**Crystals that contain silicon, calculated formation energy and volume per atom**

The table below lists formation energy and volume per atom for 8 crystals that contain silicon, calculated with PBEsol in VASP.

```
crystal	structure	formation energy (eV/atom)	volume per atom (Å³)
Si2GeC2	R3m	0.2195	12.4
Ni3PdPt2Si6	P4mm	-0.5644	12.9
NbNiRuSi2	I-4m2	-0.5445	13.6
TiWSi2	Pm	-0.4578	14.3
ZrPt7Si8	Pm	-0.6946	15.4
Zr2HfTiSi8	Amm2	-0.7034	15.6
BaPtSi3	I4mm	-0.7088	19.2
Hf3Si2Ge2SnO16	P1	-2.5566	21.8
```

Values of volume per atom range from 12.4 Å³ for Si2GeC2 to 21.8 Å³ for Hf3Si2Ge2SnO16. Volume per atom and formation energy tend to move in opposite directions: where volume per atom is larger, formation energy is usually lower. Compare TiWSi2 and Ni3PdPt2Si6: TiWSi2 has the larger volume per atom (14.3 Å³, 12.9 Å³), yet its formation energy of −0.4578 eV/atom is higher than that of Ni3PdPt2Si6, −0.5644 eV/atom.